### Calculated work function, density of states near the Fermi level and net spin moment per atom for films with (001) faces

This table contains 13 films with (001) faces with their work function, density of states near the Fermi level and net spin moment per atom, calculated with AM05 in SIESTA. Structure relaxation was carried out with PBEsol prior to the calculations reported here.

```
crystal,crystal structure,film,work function (eV),DOS within 0.2 eV of the Fermi level (states/eV per atom),net moment per atom (μB)
Fe(001),bcc,5.6 Å,3.648,1.470,2.69
FeCo(001),–,"8 Å, Fe at the surface",4.643,1.407,2.18
FeCo3(001),C2/c,4.0 Å,4.829,1.338,1.86
TiAu2(001),I4/mmm,8.5 Å,4.979,1.187,0.05
CoPt(001),Pmma,18.2 Å,5.272,1.152,1.16
MnAs(001),Pnma,8.9 Å,4.612,0.771,1.07
AlIn2Fe4(001),–,"10 Å, In at the surface",3.691,0.753,1.21
MnSi(001),P2_13,4.5 Å,4.227,0.651,1.05
TiCr2S4(001),C2/m,15.8 Å,4.674,0.648,0.54
VPt4Si2Ge(001),–,"7 Å, V at the surface",4.353,0.647,0.26
TiWMoSi6(001),–,"10 Å, Ti at the surface",4.040,0.575,0.04
GaMo4S8(001),F-43m,4.8 Å,4.624,0.389,0.00
Sr2VO4(001),I4/mmm,12.6 Å,1.195,0.353,0.11
```

Among the crystals listed, net spin moment per atom is largest for Fe(001) and smallest for GaMo4S8(001), with 2.69 μB and 0.00 μB respectively. Density of states near the Fermi level and net spin moment per atom tend to rise together across the table. TiAu2(001) departs from the tendency relative to MnSi(001): density of states near the Fermi level 1.187 states/eV per atom against 0.651 states/eV per atom, net spin moment per atom 0.05 μB against 1.05 μB. Its net spin moment per atom is thus smaller although its density of states near the Fermi level is higher. A further exception is TiWMoSi6(001), which has the higher density of states near the Fermi level (0.575 states/eV per atom against 0.353 states/eV per atom for Sr2VO4(001)), yet its net spin moment per atom is smaller than that of Sr2VO4(001) (0.04 μB against 0.11 μB). The 4 crystals that contain iron have a mean net spin moment per atom of 1.99 μB. For the others, the mean is 0.48 μB.